# On the lattice parameter a and elastic constant C11 of crystals with the cubic perovskite structure

The following table holds the lattice parameter a and elastic constant C11 of 8 crystals with the cubic perovskite structure. Each value was obtained from a CHGNet 0.3.0 calculation in the chgnet package.

| crystal | a (Å) | C11 (GPa) |
|---|---|---|
| HfPbO3 | 4.154 | 289.95 |
| BaRuO3 | 4.060 | 260.39 |
| BaNbO3 | 4.153 | 231.16 |
| MgCrO3 | 3.764 | 152.18 |
| BaMoO3 | 4.155 | 132.23 |
| CsGeCl3 | 5.354 | 58.55 |
| CsGeBr3 | 5.600 | 27.95 |
| CsGeI3 | 6.017 | 25.12 |

Where the elastic constant C11 is higher, the lattice parameter a is usually smaller. HfPbO3 and MgCrO3 form an exception. The elastic constant C11 of HfPbO3 (289.95 GPa) is higher than that of MgCrO3 (152.18 GPa). Even so, the lattice parameter a of HfPbO3 (4.154 Å) is larger than that of MgCrO3 (3.764 Å). Of all crystals in the table, HfPbO3 has the highest elastic constant C11, at 289.95 GPa. The lowest elastic constant C11 belongs to CsGeI3, at 25.12 GPa. A mean elastic constant C11 of 37.21 GPa holds for the 3 crystals that contain germanium. The rest have a mean of 213.18 GPa.